## Values of lattice parameter b, volume per atom and formation energy in crystals of space group P2_1 that contain germanium

What follows is a table of lattice parameter b, volume per atom and formation energy for 8 crystals of space group P2_1 that contain germanium, computed with SevenNet-l3i5 in SevenNet.

| crystal | b (Å) | volume per atom (Å³) | formation energy (eV/atom) |
|---|---|---|---|
| SiGeO4 | 5.11 | 15.5 | -2.199 |
| SiGeN2O | 5.03 | 13.1 | -1.107 |
| NiPdPt2Ge4 | 6.10 | 16.0 | -0.443 |
| Ir2SiGe | 4.89 | 14.9 | -0.432 |
| Co2SiGe | 4.54 | 11.7 | -0.424 |
| CoIrSiGe | 4.61 | 13.4 | -0.424 |
| Mn2SiGe | 4.63 | 12.4 | -0.310 |
| FeCoGe2 | 4.62 | 12.6 | -0.184 |

Of the crystals in the table, NiPdPt2Ge4 has the largest lattice parameter b (6.10 Å) and Co2SiGe the smallest lattice parameter b (4.54 Å). There is a tendency for a larger volume per atom to go with a larger lattice parameter b. It is a tendency, not a strict rule. An example that does not fit is CoIrSiGe, whose volume per atom of 13.4 Å³ is larger than the 12.4 Å³ of Mn2SiGe, while its lattice parameter b, at 4.61 Å, is smaller than the 4.63 Å of Mn2SiGe. If you separate out the 3 crystals that contain cobalt, their mean lattice parameter b is 4.59 Å, compared with 5.15 Å for the rest.